Point defects in crystals that contain calcium: maximum shift of a host atom, defect formation energy and outward shift of the neighbours

The following table contains calculated values: the maximum shift of a host atom, defect formation energy and outward shift of the neighbours of 10 point defects in crystals that contain calcium, obtained with PBE in VASP.

| crystal | crystal structure | defect | max. shift of a host atom (Å) | defect formation energy (eV) | mean outward shift of neighbours (Å) |
|---|---|---|---|---|---|
| CaPt3O4 | Pm-3n | Pt-on-Ca antisite, cell of 32 atoms | 0.4 | 8.94 | 0.1 |
| CaH2CClO3 | C2/m | Ca vacancy, cell of 31 atoms | 0.9 | 7.55 | 0.1 |
| BaCaNb2O6 | Amm2 | O vacancy (6-fold site), cell of 29 atoms | 0.1 | 6.16 | 0.0 |
| Ca4Al6O13 | I-43m | O vacancy (4-fold site), cell of 45 atoms | 0.1 | 5.89 | 0.1 |
| Ca6BiPCl6 | P4/mmm | P-on-Cl antisite (site 3 of 3), cell of 28 atoms | 0.1 | 4.57 | 0.0 |
| CaCN2 | R-3m | C-on-N antisite, cell of 32 atoms | 0.1 | 3.79 | 0.1 |
| CaMgH4 | P2_1/m | Ca vacancy, cell of 23 atoms | 2.0 | 3.31 | 0.5 |
| CaBe2Ge2 | P4/nmm | Ca-on-Ge antisite (5-fold site), cell of 30 atoms | 0.6 | 3.02 | 0.5 |
| CaPt2 | cubic Laves | Ca vacancy, cell of 23 atoms | 0.3 | 2.28 | 0.0 |
| CaAl2InAs | P3m1 | Al vacancy (4-fold site), cell of 29 atoms | 0.6 | −0.23 | −0.4 |

The defect formation energy ranges from −0.23 eV for the Al vacancy in CaAl2InAs to 8.94 eV for the Pt-on-Ca antisite in CaPt3O4. In this table, the defect formation energy and the maximum shift of a host atom show no clear relation. Averaged over the 4 crystals that contain oxygen, the defect formation energy is 7.13 eV. For the remaining crystals the mean is 2.79 eV.

The defects are neutral, and their energies refer to atoms exchanged with the pure elements.